The table below lists the electron affinity, minimum direct gap and ionisation energy of 7 films with (100) faces, all calculated with HSEsol in the unnamed code. Each structure had first been relaxed with HSE06, a separate method from that used for the calculations themselves.

```
crystal,crystal structure,film,electron affinity (eV),minimum direct gap (eV),ionisation energy (eV)
Zn2GeSnAs4(100),I-4,8.6 Å,4.707,0.9,5.310
Zn4CdTeSe4(100),Imm2,8.2 Å,3.652,2.4,6.017
ScHfTaO6(100),P4_2nm,9.6 Å,3.627,5.3,8.890
Mg2InCuS4(100),I-42m,11.2 Å,3.488,2.5,5.796
Zn4CdTe4Se(100),Imm2,6.4 Å,3.392,2.5,5.893
MgZn2Hg2Te5(100),I-4m2,4.5 Å,3.351,2.3,5.609
MgSn2Pb2Se5(100),Imm2,8.3 Å,3.333,1.5,4.807
```

Of all the crystals here, ScHfTaO6(100) has the highest ionisation energy, at 8.890 eV, and MgSn2Pb2Se5(100) the lowest ionisation energy, at 4.807 eV. As a loose trend, the ionisation energy is higher in those crystals whose minimum direct gap is larger. The comparison of Mg2InCuS4(100) with Zn4CdTeSe4(100) goes against the trend. With 2.5 eV to 2.4 eV, Mg2InCuS4(100) has the larger minimum direct gap, but with 5.796 eV to 6.017 eV, its ionisation energy is the lower of the two. Those 3 crystals that contain magnesium come out at 5.404 eV for the mean ionisation energy, and the remaining crystals at 6.527 eV.